## Crystals that contain rhodium, computed density and mean nearest-neighbour distance

For 8 crystals that contain rhodium, the density and mean nearest-neighbour distance were calculated with r2SCAN using VASP. The results are collected in the following table. The mean atomic mass is not a product of the calculations. It is fixed by the chemical formula.

```
crystal             density (g/cm³)  mean atomic mass (u)  mean nearest-neighbour distance (Å)
LuRh3B (Pm-3m)                 11.5                    99                               2.2458
GdRh3B (Pm-3m)                 10.7                    95                               2.2729
LaRh3B (Pm-3m)                  9.8                    92                               2.3062
Al3Co2Rh (P-3m1)                7.0                    50                               2.4567
RhGe (Pnma)                     9.6                    88                               2.4745
LiRh2Si2 (P4/mbm)               6.7                    54                               2.4930
Li4AlGaRh2 (P-4m2)              5.2                    41                               2.5570
RhSb3 (Im-3)                    7.7                   117                               2.6271
```

RhSb3 shows the largest mean nearest-neighbour distance, 2.6271 Å, whereas LuRh3B shows the smallest, 2.2458 Å. The mean nearest-neighbour distance and the density tend to move in opposite directions: where the mean nearest-neighbour distance is larger, the density is mostly lower. The tendency does not hold for RhSb3 and LiRh2Si2. Although the mean nearest-neighbour distance of RhSb3 is larger (2.6271 Å, compared with 2.4930 Å), its density of 7.7 g/cm³ is higher than the 6.7 g/cm³ of LiRh2Si2.